The table lists the minimum direct gap, ionisation energy and electron affinity of 7 sheets that contain tellurium, as calculated with PBE in GPAW.

| crystal | minimum direct gap (eV) | ionisation energy (eV) | electron affinity (eV) |
|---|---|---|---|
| Ga2In2TeS3 | 1.13 | 5.557 | 4.43 |
| ScSb3Te6 | 1.11 | 5.184 | 4.42 |
| PbSb2Te4 | 1.06 | 5.147 | 4.37 |
| ZrTe2 | 0.47 | 5.025 | 4.86 |
| P2Te2S | 0.80 | 4.532 | 3.83 |
| AlInCdTe4 | 0.30 | 4.504 | 4.31 |
| WTeO | 0.74 | 3.876 | 3.28 |

The largest minimum direct gap in the table is found for Ga2In2TeS3 (1.13 eV), the smallest for AlInCdTe4 (0.30 eV). Where the minimum direct gap is larger, the ionisation energy is, as a rule, higher too. This tendency is not followed by P2Te2S and ZrTe2. Although P2Te2S has the larger minimum direct gap (0.80 eV against 0.47 eV), its ionisation energy is lower (4.532 eV against 5.025 eV).